### Table: density, bulk modulus and volume per atom of crystals of space group P3m1

Runs in VASP 6.6.1 with PBE gave the density, bulk modulus and volume per atom of the 13 crystals of space group P3m1 listed in the table. Unlike the other columns, the mean atomic mass followed directly from the formula.

```
crystal     density (g/cm³)  mean atomic mass (u)  bulk modulus (GPa)  volume per atom (Å³)
ZnCdHgTe3              6.17                   127               36.22                  34.2
ZnHg2Te2S              6.70                   126               39.04                  31.1
Mg3Cd3Se5S             4.18                    70               46.35                  27.7
MgCd3SeS3              4.24                    67               51.69                  26.3
Ga2InAs3               5.15                    80               55.15                  25.7
ZnCd2S3                4.44                    64               57.21                  24.1
Li3LaBiP               5.24                    67               44.62                  21.1
ZrWSi                  9.17                   101              147.60                  18.3
Zn2Be2SeS3             3.71                    40               73.95                  18.1
AlB2SbP2               3.78                    39               99.42                  17.0
Si5C                   2.48                    25               98.32                  17.0
TiAlIr                 9.60                    89              161.87                  15.4
LuBiO3                10.05                    86              132.52                  14.3
```

The table showed a tendency for the mean atomic mass to be higher in crystals whose density was higher. One case ran the other way: LuBiO3, with the higher density (10.05 g/cm³ against 6.17 g/cm³ for ZnCdHgTe3), had a mean atomic mass of 86 u, lower than the 127 u of ZnCdHgTe3.

Density is mean atomic mass divided by volume per atom. The atoms of ZnCdHgTe3 were heavier than those of LuBiO3, but they also occupied more space, 34.2 Å³ against 14.3 Å³. The larger volume made ZnCdHgTe3 the less dense crystal. The 3 crystals that contain selenium had a mean density of 4.04 g/cm³. The others had a mean of 6.28 g/cm³.